**Computed ionisation energy, band gap and electron affinity for single layers**

The table below lists the ionisation energy, band gap and electron affinity of 8 single layers, calculated with LDA in SIESTA 5.4.2.

```
crystal   ionisation energy (eV)  band gap (eV)  electron affinity (eV)
CdI2                         6.3          2.423                   3.910
Sn4Se5S3                     6.3          0.746                   5.556
As2S3                        5.5          1.006                   4.530
HfSnO3                       5.5          3.454                   2.069
BP                           5.3          0.854                   4.473
Tl2S                         4.9          1.194                   3.687
Tl2Se                        4.5          1.042                   3.501
SnPb2O3                      4.5          2.354                   2.155
```

The largest band gap in the table belongs to HfSnO3, at 3.454 eV, while the smallest is that of Sn4Se5S3, at 0.746 eV. A tendency can be observed for the band gap to be smaller in crystals whose electron affinity is larger, though not without exceptions. Compared with Tl2Se, CdI2 has the larger electron affinity (3.910 eV against 3.501 eV) and nevertheless the larger band gap (2.423 eV against 1.042 eV), contrary to the tendency. Separating the 3 crystals that contain sulfur from the remainder gives mean values of the band gap of 0.982 eV and 2.025 eV, respectively.